Below are densities of states near the Fermi level for 17 crystals of three elements. These are calculated values, obtained with LDA+SOC in FLEUR. The geometries used here come from a prior PBE relaxation. The mean atomic mass is not a calculated result. It follows from the formula.

| crystal | DOS within 0.2 eV of the Fermi level (states/eV per atom) | mean atomic mass (u) |
|---|---|---|
| TiNbC2 (P4/mmm) | 0.33 | 41.20 |
| NbVC2 (P4/mmm) | 0.52 | 41.97 |
| Ti2SiGe (Pmmm) | 0.62 | 49.11 |
| ZrNbC2 (P4/mmm) | 0.32 | 52.04 |
| YAlGe (Cmcm) | 0.28 | 62.84 |
| TiTaC2 (P4/mmm) | 0.31 | 63.21 |
| TaVC2 (P4/mmm) | 0.51 | 63.98 |
| Zr2SiGe (Pmmm) | 0.43 | 70.79 |
| HfNbC2 (P4/mmm) | 0.31 | 73.85 |
| LiAg2Sn (Heusler) | 0.25 | 85.35 |
| HfTaC2 (P4/mmm) | 0.29 | 95.87 |
| In2TeS (P4/mmm) | 0.46 | 97.32 |
| CuAg2Sn (Heusler) | 0.23 | 99.50 |
| Ag2PdSn (Heusler) | 0.37 | 110.22 |
| Hf2SiGe (Pmmm) | 0.45 | 114.42 |
| Ta2SiGe (Pmmm) | 0.46 | 115.65 |
| InPb2N (P6_3/mmc) | 0.47 | 135.81 |

For Ti2SiGe the density of states near the Fermi level is 0.62 states/eV per atom, the highest value here. For CuAg2Sn it is 0.23 states/eV per atom, the lowest value. The density of states near the Fermi level does not follow the mean atomic mass in any clear way in these data.

Consider TiNbC2 0.33 states/eV per atom, ZrNbC2 0.32 states/eV per atom, HfNbC2 0.31 states/eV per atom. Only one element differs, moving down a group, and the density of states near the Fermi level falls throughout. Of the crystals listed, 4 contain silicon. Their mean density of states near the Fermi level is 0.49 states/eV per atom, against 0.36 states/eV per atom for the others.